Using the chgnet package at the CHGNet 0.3.0 level, we calculated the mean nearest-neighbour distance, minimum optical phonon frequency and maximum zone-centre phonon frequency without LO shift of 17 crystals that contain antimony. The values are listed below.

```
crystal           structure  mean nearest-neighbour distance (Å)  min. optical phonon at Γ (cm⁻¹)  max. phonon at Γ, no LO shift (cm⁻¹)
ScPtSb         half-Heusler                                 2.78                             63.4                                101.46
InAlSb2               P-4m2                                 2.75                             21.6                                213.93
GaInSb2                P3m1                                 2.74                             24.9                                142.64
Ni3Sb            Cu3Au type                                 2.63                             88.0                                177.57
AlGaSbAs               P3m1                                 2.55                             38.0                                228.02
Ga4Sb3P               P-43m                                 2.51                             47.3                                210.57
LaSc2SbO6               R32                                 2.14                           -238.6                                652.78
BaSb2O6               P-31m                                 2.10                             74.6                                552.16
TaSbO4                 Cmmm                                 2.05                            -55.0                                761.18
InNi2SbO6                R3                                 2.04                            107.5                                575.23
Na2Ni3SbO8             R-3m                                 2.02                           -205.4                                583.96
Cd3WPb3Sb2O14          P321                                 2.02                            -51.0                                698.91
FeSbO4               I4_1md                                 2.00                            106.7                                665.94
Li2TaSbO6               R-3                                 2.00                           -101.7                                839.67
Cu3WPb3Sb2O14          P321                                 1.98                            -91.6                                674.42
V2AgSbO6                 R3                                 1.98                           -177.4                                640.83
TaV2SbO10                Pm                                 1.83                           -110.9                                851.29
```

As the maximum zone-centre phonon frequency without LO shift becomes higher, the mean nearest-neighbour distance mostly becomes smaller, with some exceptions. TaSbO4 and V2AgSbO6 go against this tendency. The maximum zone-centre phonon frequency without LO shift is higher for TaSbO4 (761.18 cm⁻¹) than for V2AgSbO6 (640.83 cm⁻¹), whereas the mean nearest-neighbour distance of TaSbO4, 2.05 Å, is larger than that of V2AgSbO6, 1.98 Å. ScPtSb has the largest mean nearest-neighbour distance in the table, at 2.78 Å, whereas the smallest mean nearest-neighbour distance belongs to TaV2SbO10, at 1.83 Å. In the table of phonon frequencies, a negative value is the usual way of writing an imaginary frequency. An imaginary frequency means that the structure is not stable in this form.